Here we look at 11 crystals of two elements. For each one, the Debye temperature, Grüneisen parameter, minimum optical phonon frequency and heat capacity at 300 K were computed with PBEsol, using VASP, and the results are collected in the table.

| crystal | structure | elastic Debye temperature (K) | Grüneisen parameter at 300 K | min. optical phonon at Γ (cm⁻¹) | isobaric heat capacity at 300 K (J/(K·mol of atoms)) |
|---|---|---|---|---|---|
| In2S3 | R-3c | 268.7 | 1.2 | 61 | 23.30 |
| CaF2 | fluorite | 504.9 | 1.8 | 254 | 22.53 |
| SrSi2 | P4_332 | 353.7 | 1.3 | 62 | 22.83 |
| PbCl2 | Pnma | 149.6 | 1.4 | 26 | 24.98 |
| Cu3Au | Cu3Au type | 301.9 | 2.2 | 127 | 24.65 |
| Bi4Se3 | R-3m | 167.3 | 1.3 | 28 | 24.88 |
| Al3Rh | P-6m2 | 348.3 | 1.8 | 104 | 23.41 |
| VB2 | P6/mmm | 1163.5 | 1.5 | 485 | 15.20 |
| LaI3 | P6_3/m | 149.3 | 1.5 | 54 | 25.27 |
| Al3Ni | P-6m2 | 350.7 | 1.9 | 111 | 23.47 |
| RuTe2 | Pa-3 | 360.4 | 1.5 | 101 | 23.75 |

As a rough rule, crystals with a higher Debye temperature also tend to have a higher minimum optical phonon frequency. SrSi2 and Cu3Au run against this tendency. SrSi2 has the higher Debye temperature of the two (353.7 K and 301.9 K), while its minimum optical phonon frequency is lower (62 cm⁻¹ and 127 cm⁻¹).